The defect formation energy and maximum atomic spin moment of 11 point defects in crystals that contain vanadium are given below. Each value is a calculated result. The calculations used PBE in VASP 6.6.1.

| crystal | crystal structure | defect | defect formation energy (eV) | max. spin moment of an atom (μB) |
|---|---|---|---|---|
| VMnO4 | Pmn2_1 | O vacancy (next to 2 Mn and 1 V), cell of 23 atoms | 2.7 | 3.2 |
| Ti2VWO8 | Cmm2 | O vacancy (site 1 of 4), cell of 23 atoms | 4.8 | 1.9 |
| NbVO4 | Pmma | O vacancy (next to 1 Nb and 2 V), cell of 23 atoms | 4.8 | 1.6 |
| TiV3O8 | Cm | V vacancy (11-fold site), cell of 35 atoms | 4.9 | 1.2 |
| TiVZn6 | P4/mmm | V-on-Zn antisite (next to 4 Ti and 8 Zn), cell of 32 atoms | 0.7 | 1.1 |
| Ta2NbVN4 | Cm | Ta vacancy (site 1 of 2), cell of 23 atoms | 3.3 | 0.9 |
| LuVO4 | I4_1/a | H interstitial, cell of 25 atoms | 0.8 | 0.9 |
| Sr2ScVO6 | I4/m | O vacancy (6-fold site), cell of 29 atoms | 3.7 | 0.8 |
| VNiSi | half-Heusler | V-on-Ni antisite, cell of 24 atoms | 0.6 | 0.6 |
| VInSi2O8 | I-4m2 | V-on-Si antisite (site 1 of 2), cell of 36 atoms | 0.1 | 0.4 |
| ZrTiVN3 | P3m1 | Zr-on-V antisite, cell of 24 atoms | -1.2 | 0.2 |

Of all crystals here, the O vacancy in VMnO4 has the largest maximum atomic spin moment. Its value is 3.2 μB. The smallest maximum atomic spin moment is that of the Zr-on-V antisite in ZrTiVN3, at 0.2 μB. The maximum atomic spin moment mostly grows with the defect formation energy. A few crystals may break this pattern. The V vacancy in TiV3O8 and the O vacancy in VMnO4 go against this tendency. The V vacancy in TiV3O8 has the higher defect formation energy, 4.9 eV against 2.7 eV. Yet its maximum atomic spin moment is smaller, 1.2 μB against 3.2 μB. The O vacancy in Sr2ScVO6 and the V-on-Zn antisite in TiVZn6 are also an exception. The O vacancy in Sr2ScVO6 has the higher defect formation energy, with 3.7 eV against 0.7 eV. Yet its maximum atomic spin moment is smaller, with 0.8 μB against 1.1 μB. The mean maximum atomic spin moment is 1.4 μB for the 7 crystals that contain oxygen. It is 0.7 μB for the others. Defects are taken as neutral. The reference for exchanged atoms is the pure elements.